### Calculated densities of states near the Fermi level of crystals that contain calcium

For 10 crystals that contain calcium, the densities of states near the Fermi level listed here come from calculations with PBE, carried out in SIESTA. Unlike the other columns, the mean atomic mass needs no calculation of this kind, since it comes straight from the formula.

<table>
<tr><th>crystal</th><th>structure</th><th>DOS within 0.2 eV of the Fermi level (states/eV per atom)</th><th>mean atomic mass (u)</th></tr>
<tr><td>Ca3La3CdPb</td><td>R-3m</td><td>1.134</td><td>107.1</td></tr>
<tr><td>CaPd2Si2</td><td>I4/mmm</td><td>0.532</td><td>61.8</td></tr>
<tr><td>CaCo2Ge2</td><td>I4/mmm</td><td>0.482</td><td>60.6</td></tr>
<tr><td>SrCaTa2O6</td><td>Imm2</td><td>0.273</td><td>58.6</td></tr>
<tr><td>CaOsO3</td><td>I4/mcm</td><td>0.575</td><td>55.7</td></tr>
<tr><td>CaGa3Si</td><td>I4mm</td><td>0.265</td><td>55.5</td></tr>
<tr><td>CaFe2AsP</td><td>I4mm</td><td>0.457</td><td>51.5</td></tr>
<tr><td>Ca2VPtO6</td><td>C2/m</td><td>0.276</td><td>42.2</td></tr>
<tr><td>SrCaNbFeO6</td><td>F-43m</td><td>0.121</td><td>37.2</td></tr>
<tr><td>CaFeO3</td><td>cubic perovskite</td><td>0.212</td><td>28.8</td></tr>
</table>

The highest density of states near the Fermi level in the table belongs to Ca3La3CdPb, at 1.134 states/eV per atom, while SrCaNbFeO6 sits at the other end with 0.121 states/eV per atom. Broadly speaking, a higher mean atomic mass goes hand in hand with a higher density of states near the Fermi level in this table.

The trend does not always hold. CaCo2Ge2 has a higher mean atomic mass than CaOsO3 (60.6 u against 55.7 u), yet its density of states near the Fermi level is lower: 0.482 states/eV per atom compared with 0.575 states/eV per atom. The 5 crystals in the table that contain oxygen have a mean density of states near the Fermi level of 0.291 states/eV per atom, compared with 0.574 states/eV per atom for the rest.